Table below has 7 crystals of space group P3m1. Columns: Debye temperature and formation energy. All values calculated with PBEsol in the unnamed code.

```
crystal     elastic Debye temperature (K)  formation energy (eV/atom)
Al2InBiAs2                         207.02                       −0.13
In2Ni2Au                           262.49                       −0.17
In4AsP3                            275.57                       −0.19
HfTiPC                             387.02                       −0.90
HfNbW2N4                           479.83                       −0.80
Ta2VCN2                            636.78                       −0.95
TiNb2MoN4                          797.96                       −1.17
```

For Debye temperature, TiNb2MoN4 is at the top with 797.96 K and Al2InBiAs2 at the bottom with 207.02 K. Most crystals here follow one pattern. The higher the Debye temperature, the lower the formation energy. A few break it. HfNbW2N4 is an exception with respect to HfTiPC. Its Debye temperature is higher (479.83 K against 387.02 K), but its formation energy is higher (−0.80 eV/atom against −0.90 eV/atom). Mean Debye temperature for the 3 crystals that contain nitrogen: 638.19 K. For the rest: 283.02 K.